Calculated density of states near the Fermi level and change in volume per atom for point defects in crystals that contain silicon

Below are 14 point defects in crystals that contain silicon. For each, density of states near the Fermi level and change in volume per atom were computed with PBE in the unnamed code.

```
crystal       crystal structure                                                               defect  DOS within 0.4 eV of the Fermi level (states/eV per atom)  change in volume (%)
Si5C                       C2/m                                            P-doped, cell of 36 atoms                                                       0.10                   3.0
Si3Ge3Sn2C2                  Cm                                            N-doped, cell of 30 atoms                                                       0.16                   0.3
TaSiC2                     P3m1                                            N-doped, cell of 48 atoms                                                       0.18                  -0.4
NiPtSi2                  Pmc2_1                                           Pd-doped, cell of 32 atoms                                                       0.27                   1.4
TaSi3Ge2C2                   Pm                                                              12.5% B                                                       0.29                   2.7
PdSi                       Pnma                                            C-doped, cell of 32 atoms                                                       0.30                   0.9
Ni2PdPtSi4                   Pm                                           Au-doped, cell of 32 atoms                                                       0.31                   0.8
HfSi                       Pnma                                                             12.5% Nb                                                       0.32                  -1.3
WSiC2                      P3m1                                                             8.33% Sc                                                       0.35                   1.0
ZrTiSi2                  Pmn2_1                                           Hf-doped, cell of 32 atoms                                                       0.38                   0.9
Zr3Hf3Pd2Si8                 Pm                                                             12.5% Al                                                       0.40                   0.8
ZrTi3Si4                     Pm  Na-doped, −2.4% biaxial strain in the (100) plane, cell of 32 atoms                                                       0.44                   0.3
ZrWMo2Si4                  Pmm2                                           Ta-doped, cell of 32 atoms                                                       0.52                   0.4
ZrTi2PdSi4                   Pm                                           Au-doped, cell of 32 atoms                                                       0.62                   0.9
```

Here the density of states near the Fermi level of a crystal does not help to predict its change in volume per atom. The density of states near the Fermi level ranges from 0.10 states/eV per atom for P-doped Si5C to 0.62 states/eV per atom for Au-doped ZrTi2PdSi4. Averaged over the 5 crystals that contain zirconium, the density of states near the Fermi level is 0.47 states/eV per atom. Over all other crystals it is 0.25 states/eV per atom.